# Computed maximum atomic spin moments for a set of crystals of space group P-3 that contain oxygen

The table below collects the calculated maximum atomic spin moments of 9 crystals of space group P-3 that contain oxygen, obtained with r2SCAN in VASP 6.6.1. Prior to the calculations, PBE+U was used to relax the crystal structures. Only the mean atomic mass was not calculated, since it follows directly from the formula.

```
crystal      max. spin moment of an atom (μB)  mean atomic mass (u)
CaFe2Ge2O8                                4.0                  32.7
Na4Mn5O12                                 3.0                  26.6
RbCrMo2O8                                 2.8                  38.1
Co2Ag14O9                                 2.7                  70.9
NaCr6Ag2O12                               2.7                  35.4
Li2Cr6AgO12                               2.6                  29.8
Li14Co2O9                                 2.5                  14.4
Na14Ni2O9                                 1.6                  23.3
CsNb2VO8                                  0.0                  41.5
```

Within this set, knowing the maximum atomic spin moment gives no clear indication of the mean atomic mass. These calculations leave open whether all of the crystals can be made. Some of them exist only on paper.